# Sheets that contain lead: calculated electron affinity, ionisation energy and minimum direct gap

Using VASP at the r2SCAN+rVV10 level, we have calculated the electron affinity, ionisation energy and minimum direct gap of 7 sheets that contain lead. The results are collected in the table below. The crystal structures had previously been relaxed with rev-vdW-DF2.

```json
[
  {"crystal": "PbSb2Te4", "form": "2 layers", "electron affinity (eV)": 4.3, "ionisation energy (eV)": 4.847, "minimum direct gap (eV)": 0.5},
  {"crystal": "PbBr2", "form": "parallel, Br over a deeper Br", "electron affinity (eV)": 4.2, "ionisation energy (eV)": 7.211, "minimum direct gap (eV)": 3.2},
  {"crystal": "PbBi2Se4", "form": "2 layers", "electron affinity (eV)": 5.1, "ionisation energy (eV)": 5.781, "minimum direct gap (eV)": 0.7},
  {"crystal": "GePbO2", "form": "single layer", "electron affinity (eV)": 2.2, "ionisation energy (eV)": 4.876, "minimum direct gap (eV)": 3.2},
  {"crystal": "PbO", "form": "5 layers", "electron affinity (eV)": 2.6, "ionisation energy (eV)": 4.302, "minimum direct gap (eV)": 2.3},
  {"crystal": "SnPbO2", "form": "single layer", "electron affinity (eV)": 2.0, "ionisation energy (eV)": 4.902, "minimum direct gap (eV)": 3.1},
  {"crystal": "PbBi2Te4", "form": "2 layers", "electron affinity (eV)": 4.4, "ionisation energy (eV)": 5.193, "minimum direct gap (eV)": 0.8}
]
```

A larger electron affinity is, for the most part, accompanied by a smaller minimum direct gap. One exception is PbBr2 relative to SnPbO2. The electron affinity is 4.2 eV for PbBr2 and 2.0 eV for SnPbO2, but the minimum direct gap of PbBr2, 3.2 eV, is larger than the 3.1 eV of SnPbO2. A mean minimum direct gap of 2.9 eV is obtained for the 3 crystals that contain oxygen, as opposed to 1.3 eV for the rest of the set.